## Crystals that contain antimony compared by density, mean nearest-neighbour distance and formation energy

Here are 12 crystals that contain antimony, with their density, mean nearest-neighbour distance and formation energy as calculated with N12 using VASP.

```
crystal      structure  density (g/cm³)  mean nearest-neighbour distance (Å)  formation energy (eV/atom)
Cu2HgSbS4        I-42m             5.56                                2.356                      -0.112
NaCu2SbS4        I-42m             3.91                                2.369                      -0.352
In6Sb3PN2           Cm             5.91                                2.419                       0.311
Al3SbAs2          Imm2             4.03                                2.469                      -0.205
ZnSnSbP             Cc             5.33                                2.472                      -0.083
Ga2In2Sb3As       Pmm2             5.60                                2.646                      -0.100
AlGaInSb3         P3m1             5.21                                2.677                      -0.049
ZnSnSb2          I-42d             5.67                                2.687                      -0.027
In6Bi2Sb3P          Cm             6.07                                2.748                       0.023
GeSb              Pmna             7.05                                2.832                       0.157
InSb              Pmna             7.30                                2.994                       0.091
SnSb              Pmna             7.37                                3.034                       0.007
```

SnSb tops the list for density with 7.37 g/cm³, while NaCu2SbS4 comes last with 3.91 g/cm³. By and large, the higher the density, the higher the formation energy. Not every pair fits. With a density of 7.37 g/cm³, SnSb is ahead of In6Sb3PN2 at 5.91 g/cm³, but its formation energy of 0.007 eV/atom is lower than the 0.311 eV/atom of In6Sb3PN2.